A table of gap between filled and empty levels and maximum atomic spin moment for point defects in crystals that contain lead

This table covers 6 point defects in crystals that contain lead. The gap between filled and empty levels and maximum atomic spin moment shown for each were computed with PBE+D3(BJ), and the runs were done in Quantum ESPRESSO.

| crystal | crystal structure | defect | gap between filled and empty levels (eV) | max. spin moment of an atom (μB) |
|---|---|---|---|---|
| Pb2I3Br | P3m1 | Br vacancy, cell of 23 atoms | 0.232 | 0.12 |
| CdPbI4 | P3m1 | I vacancy (site 1 of 4), cell of 23 atoms | 0.178 | 0.13 |
| Pb2I3Cl | P3m1 | H interstitial, cell of 37 atoms | 0.188 | 0.15 |
| PbF4 | I4/mmm | F vacancy (1-fold site), cell of 24 atoms | 0.000 | 0.19 |
| PbI2 | CdI2 type | Ga-doped, −0.75% biaxial strain in the (0001) plane, cell of 27 atoms | 0.048 | 0.28 |
| SnPb2I4Br2 | P3m1 | Te-doped, cell of 36 atoms | 0.076 | 0.32 |

- Of all the crystals listed, Te-doped SnPb2I4Br2 has the largest maximum atomic spin moment (0.32 μB) and the Br vacancy in Pb2I3Br the smallest (0.12 μB).
- As a rule, the maximum atomic spin moment is smaller where the gap between filled and empty levels is larger, with some exceptions.
- Compare Te-doped SnPb2I4Br2 and the F vacancy in PbF4. The gap between filled and empty levels is larger for Te-doped SnPb2I4Br2 (0.076 eV against 0.000 eV), but the maximum atomic spin moment of Te-doped SnPb2I4Br2 is larger (0.32 μB against 0.19 μB), contrary to the trend.